## Shear modulus and formation energy of crystals that contain germanium

A table of 14 crystals that contain germanium is given below, with the shear modulus and formation energy of each. These quantities were computed with SevenNet-0, and SevenNet 0.13.0 was used for the calculations.

| crystal | structure | shear modulus (GPa) | formation energy (eV/atom) |
|---|---|---|---|
| TiSi3Ge4 | P-43m | 11.8 | 0.155 |
| Ge9Pb | R3m | 9.3 | 0.066 |
| GeS | rock salt | 26.8 | -0.145 |
| PdPtSiGe | Pmc2_1 | 13.3 | -0.522 |
| Co2Pd2Si3Ge | Pm | 45.5 | -0.549 |
| PdIrSiGe | Pm | 30.0 | -0.554 |
| TiPtSiGe | Pm | 31.8 | -0.578 |
| Ti3Co2PdGe3 | Amm2 | 39.3 | -0.678 |
| GeO2 | P3_221 | 25.8 | -1.666 |
| SrGe2PbO6 | P4/mmm | 95.3 | -1.788 |
| MgGeO3 | Pnma | 100.5 | -2.070 |
| Li8TiGeO8 | Amm2 | 40.9 | -2.224 |
| ZrSi2GeO8 | Pm | 122.3 | -2.458 |
| Hf2SiGeO8 | C2/m | 113.7 | -2.759 |

The highest formation energy in the table is found for TiSi3Ge4 (0.155 eV/atom), and the lowest formation energy for Hf2SiGeO8 (-2.759 eV/atom). As a rule, crystals with a higher formation energy are seen to have a lower shear modulus, although there are exceptions.

Not all crystals follow the trend, as Co2Pd2Si3Ge and GeO2 show. The formation energy is higher for Co2Pd2Si3Ge (-0.549 eV/atom versus -1.666 eV/atom), but the shear modulus of Co2Pd2Si3Ge, 45.5 GPa, is higher than that of GeO2, 25.8 GPa. Another exception is seen when SrGe2PbO6 is compared with Li8TiGeO8. Although the formation energy of SrGe2PbO6 is higher (-1.788 eV/atom versus -2.224 eV/atom), the shear modulus of SrGe2PbO6 is higher, with 95.3 GPa against 40.9 GPa. If only the 6 crystals that contain oxygen are considered, a mean formation energy of -2.161 eV/atom is obtained, compared with -0.351 eV/atom for the remaining crystals. Whether all of these crystals can be made is not shown by calculations of this kind, and some of them exist only on paper.